We ran PET-MAD-S 1.6+D3(BJ) calculations in UPET 0.3.1 for 9 phosphorus-doped crystals. The table shows the resulting change in volume per atom, distance to the site's neighbours and substitution energy.

```json
[
  {"crystal": "HfS2", "crystal structure": "CdI2 type", "defect": "P-doped, +1.6% biaxial strain in the (0001) plane, cell of 27 atoms", "change in volume (%)": -0.48, "mean distance to neighbours (Å)": 2.522, "substitution energy (eV)": 2.7},
  {"crystal": "SnS2", "crystal structure": "CdI2 type", "defect": "P-doped, +1.6% biaxial strain in the (0001) plane, cell of 27 atoms", "change in volume (%)": -0.54, "mean distance to neighbours (Å)": 2.582, "substitution energy (eV)": 2.3},
  {"crystal": "CdSe", "crystal structure": "zinc blende", "defect": "P-doped, cell of 32 atoms", "change in volume (%)": -0.57, "mean distance to neighbours (Å)": 2.475, "substitution energy (eV)": 1.9},
  {"crystal": "HfSe2", "crystal structure": "CdI2 type", "defect": "P-doped, −3% biaxial strain in the (0001) plane, cell of 27 atoms", "change in volume (%)": -0.76, "mean distance to neighbours (Å)": 2.498, "substitution energy (eV)": 1.8},
  {"crystal": "WMoS4", "crystal structure": "R3m", "defect": "P-doped, +1% biaxial strain in the (0001) plane, cell of 24 atoms", "change in volume (%)": 0.01, "mean distance to neighbours (Å)": 2.425, "substitution energy (eV)": 1.6},
  {"crystal": "W2SeS3", "crystal structure": "P3m1", "defect": "P-doped, cell of 24 atoms", "change in volume (%)": -0.03, "mean distance to neighbours (Å)": 2.428, "substitution energy (eV)": 1.5},
  {"crystal": "Mo4Se5S3", "crystal structure": "P3m1", "defect": "P-doped, cell of 36 atoms", "change in volume (%)": 0.14, "mean distance to neighbours (Å)": 2.426, "substitution energy (eV)": 1.4},
  {"crystal": "MoSeS", "crystal structure": "R3m", "defect": "P-doped, −3% biaxial strain in the (0001) plane, cell of 36 atoms", "change in volume (%)": -0.16, "mean distance to neighbours (Å)": 2.408, "substitution energy (eV)": 1.4},
  {"crystal": "Si4SnC5", "crystal structure": "P3m1", "defect": "P-doped, cell of 40 atoms", "change in volume (%)": 2.62, "mean distance to neighbours (Å)": 2.160, "substitution energy (eV)": 0.7}
]
```

Where the distance to the site's neighbours is larger, the substitution energy is usually higher too. The trend fails for P-doped SnS2 and P-doped HfS2. P-doped SnS2 has the larger distance to the site's neighbours of the two, 2.582 Å against 2.522 Å. Still, its substitution energy is lower, at 2.3 eV against 2.7 eV. Across the table, the substitution energy ranges from 0.7 eV for P-doped Si4SnC5 to 2.7 eV for P-doped HfS2. All defects are neutral, and their energies refer to exchange of atoms with the pure elements.